For 6 crystals of space group P6_3/mmc that contain chlorine, the shear modulus and density given here were obtained from PBEsol calculations carried out with VASP.

| crystal | shear modulus (GPa) | density (g/cm³) |
|---|---|---|
| SrHCl | 26 | 3.567 |
| RbNiCl3 | 7 | 3.497 |
| K3Mo2ClO7 | 11 | 3.213 |
| CsCl | 3 | 2.766 |
| RbCl | 3 | 2.317 |
| NaCl | 6 | 1.804 |

There is a general tendency for the shear modulus to be higher in crystals whose density is higher. The tendency does not hold for every pair. CsCl has the higher density (2.766 g/cm³ against 1.804 g/cm³ for NaCl), yet its shear modulus of 3 GPa is lower than that of NaCl, at 6 GPa.